## Crystals that contain iron, calculated density, Debye temperature and longitudinal speed of sound

Calculated with PET-OMat-S in UPET: density, Debye temperature and longitudinal speed of sound for 9 crystals that contain iron.

| crystal | density (g/cm³) | elastic Debye temperature (K) | longitudinal speed of sound (km/s) |
|---|---|---|---|
| Fe3RuSi4 (R3) | 6.8 | 606.7 | 7.323 |
| AlFe2SbO6 (R3) | 5.5 | 572.1 | 7.094 |
| FeCo4Ni3 (P3m1) | 9.0 | 458.7 | 5.489 |
| Fe2Ni4PdPt (Amm2) | 10.9 | 395.1 | 5.039 |
| Th2FeReB8 (Amm2) | 10.1 | 602.6 | 6.605 |
| Fe2Co3Pt3 (P4mm) | 13.9 | 352.3 | 4.366 |
| MnFeCo2Ni2Pt2 (P4/mmm) | 12.2 | 381.7 | 4.903 |
| La2AlFeO6 (Fm-3m) | 6.8 | 594.2 | 6.788 |
| Fe3Pd2 (I4/mmm) | 9.4 | 316.2 | 4.832 |

A higher longitudinal speed of sound generally goes with a lower density here, though not in every case. Fe2Ni4PdPt and Fe3Pd2 go against this: Fe2Ni4PdPt has the higher longitudinal speed of sound (5.039 km/s against 4.832 km/s) but the higher density (10.9 g/cm³ against 9.4 g/cm³).

Density averages 12.3 g/cm³ over the 3 crystals that contain platinum and 7.9 g/cm³ over the remaining ones. The highest density belongs to Fe2Co3Pt3 (13.9 g/cm³), the lowest density to AlFe2SbO6 (5.5 g/cm³).